Listed are 13 point defects in crystals that contain nitrogen together with their density of states near the Fermi level and change in volume per atom. The values were calculated in GPAW with r2SCAN.

```
crystal    crystal structure    defect  DOS within 0.4 eV of the Fermi level (states/eV per atom)  change in volume (%)
ZrHf2CN2                I4mm    25% Ti                                                        0.3                −2.421
TaNb5N6                P-6m2    20% Ti                                                        0.3                −1.603
ScN                rock salt  12.5% Hf                                                        0.1                 0.027
HfMoN2                   P-6  16.7% Zr                                                        0.2                 0.133
ZrHf3C2N2               Pmm2     25% O                                                        0.2                 0.317
Al3PN2                  P3m1     25% C                                                        0.1                 0.942
HfTiVN3                 P3m1   16.7% O                                                        0.5                 1.058
AlBPN                   Pmm2     25% C                                                        0.1                 1.449
MoN                   P6_3mc  12.5% Sn                                                        0.5                 3.547
Ti2CN                   Cmmm  12.5% Sn                                                        0.3                 3.991
Hf4C3N                 Pm-3m     25% Y                                                        0.1                 5.764
Hf3CN2                 P-3m1  16.7% Pb                                                        0.2                11.672
ZrN                rock salt     25% P                                                        0.4                14.267
```

The values of the change in volume per atom and of the density of states near the Fermi level appear largely unrelated in the present selection. The change in volume per atom ranges from −2.421 % for ZrHf2CN2 with 25% Ti to 14.267 % for ZrN with 25% P.